For 10 point defects in crystals that contain cobalt I calculated the maximum atomic spin moment and density of states near the Fermi level with r2SCAN, using the unnamed plane-wave code, and collected the results in the table below. Before these calculations, the structures had been relaxed with a different method, PBE.

| crystal | crystal structure | defect | max. spin moment of an atom (μB) | DOS within 0.4 eV of the Fermi level (states/eV per atom) |
|---|---|---|---|---|
| MnFe6Co | P4/mmm | Ir-doped, cell of 32 atoms | 2.961 | 0.730 |
| Fe3Co5Pt2 | P4/mmm | 16.7% Ga | 3.043 | 0.564 |
| Al2CoCu | P4/mmm | Cu-on-Co antisite, cell of 32 atoms | 0.847 | 0.287 |
| Al2CoPt | P4/mmm | Ag-doped, cell of 32 atoms | 1.087 | 0.268 |
| Co9S8 | Fm-3m | Co-on-S antisite (4-fold site), cell of 34 atoms | 2.212 | 0.438 |
| FeCoNiPt | P4/mmm | Ni-on-Pt antisite, cell of 32 atoms | 3.195 | 0.657 |
| ScTaFeCo | P4mm | Co-on-Ta antisite, cell of 32 atoms | 2.141 | 0.587 |
| CoNiPdPt | Pmmm | 12.5% Al | 2.302 | 0.807 |
| CoNiGe2 | Pmc2_1 | 25% Fe, +2% biaxial strain in the (100) plane | 1.665 | 0.395 |
| Fe3CoNi8 | Cmmm | Co-on-Fe antisite (next to 2 Co and 10 Ni), cell of 24 atoms | 3.182 | 0.617 |

- In this set, CoNiPdPt with 12.5% Al has the highest density of states near the Fermi level, 0.807 states/eV per atom, and Ag-doped Al2CoPt the lowest, 0.268 states/eV per atom.
- There is a general tendency for the maximum atomic spin moment to be larger when the density of states near the Fermi level is higher, but it is a tendency, not a strict rule.
- CoNiPdPt with 12.5% Al and the Co-on-Fe antisite in Fe3CoNi8 go against the trend. The density of states near the Fermi level is higher for CoNiPdPt with 12.5% Al (0.807 states/eV per atom versus 0.617 states/eV per atom), but the maximum atomic spin moment of CoNiPdPt with 12.5% Al (2.302 μB) is smaller than that of the Co-on-Fe antisite in Fe3CoNi8 (3.182 μB).
- Among the 5 crystals that contain iron, the mean density of states near the Fermi level is 0.631 states/eV per atom. The remaining crystals give 0.439 states/eV per atom.